Calculated transverse speed of sound, density and volume per atom for crystals that contain magnesium

I ran vdW-DF-C09 calculations in SIESTA for 8 crystals that contain magnesium, and the table collects the resulting transverse speed of sound, density and volume per atom. No calculation lies behind the mean atomic mass. The formula fixes it.

| crystal | structure | transverse speed of sound (km/s) | mean atomic mass (u) | density (g/cm³) | volume per atom (Å³) |
|---|---|---|---|---|---|
| MgGeN2 | R-3m | 5.4 | 31 | 5.319 | 9.75 |
| CsKMg2F6 | Fm-3m | 3.6 | 33 | 3.992 | 13.92 |
| LiMg2Zn | Heusler | 3.7 | 30 | 2.844 | 17.65 |
| MgAg | CsCl type | 2.5 | 66 | 6.177 | 17.77 |
| LiMg2Ag | Heusler | 2.8 | 41 | 3.753 | 18.07 |
| LiMg2Ga | Heusler | 2.9 | 31 | 2.826 | 18.40 |
| MgScAg2 | Heusler | 2.3 | 71 | 6.414 | 18.45 |
| Mg3P2 | P-3m1 | 3.7 | 27 | 2.278 | 19.66 |

As a rule of thumb, the transverse speed of sound and the mean atomic mass pull in opposite directions here: where the transverse speed of sound is higher, the mean atomic mass tends to be lower. The rule does not hold for MgGeN2 compared with LiMg2Zn. Its transverse speed of sound is higher (5.4 km/s versus 3.7 km/s), but its mean atomic mass is higher (31 u versus 30 u).